### Crystals that contain platinum compared by elastic constant C33 and elastic constant C12

This table gives calculated elastic constant C33 and elastic constant C12 of 17 crystals that contain platinum. The calculations were done with SevenNet-0 in SevenNet. The mean atomic masses were not computed but derived from the formulas.

```
crystal	structure	C33 (GPa)	mean atomic mass (u)	C12 (GPa)
Ni2Pt12Ru	I4/m	238.0	171	176.75
NbPt6Mo	P-6m2	321.6	170	210.52
Al2Pt8Te	P4/mmm	168.8	158	144.68
CaPt6B2	P6/mmm	306.6	137	128.89
CuPt2Mo2	I4mm	246.3	129	174.80
PtRhRu2	P3m1	354.2	125	247.31
CoPdPt	P3m1	279.6	120	138.73
CdPtSe2	P-3m1	13.7	116	25.58
PdPtSe2	P-3m1	171.8	115	133.18
Cu5Pt3	P-6m2	278.7	113	180.08
Ni2PdPt	I4/mmm	226.2	105	177.87
CoNiPt	P4/nmm	264.9	104	190.66
HfCoPtSi2	I-4m2	322.7	98	198.10
AlCuPt	P3m1	246.6	95	147.09
NiPtGe3	P3m1	128.4	94	128.80
Li2Pt4BiAsO8	P4mm	81.5	75	83.65
Fe2Ni9Pt	P-3m1	317.2	70	172.09
```

In general, the elastic constant C12 increases with the elastic constant C33, though not in every case. CaPt6B2 and Ni2PdPt go against this. CaPt6B2 has the higher elastic constant C33 (306.6 GPa against 226.2 GPa), yet its elastic constant C12, 128.89 GPa, is lower than that of Ni2PdPt, 177.87 GPa. The tendency likewise fails for CoPdPt and Ni2Pt12Ru. With 279.6 GPa against 238.0 GPa, CoPdPt has the higher elastic constant C33, while its elastic constant C12 (138.73 GPa) is lower than that of Ni2Pt12Ru (176.75 GPa). At 247.31 GPa, the elastic constant C12 of PtRhRu2 is the highest in the table. At 25.58 GPa, that of CdPtSe2 is the lowest.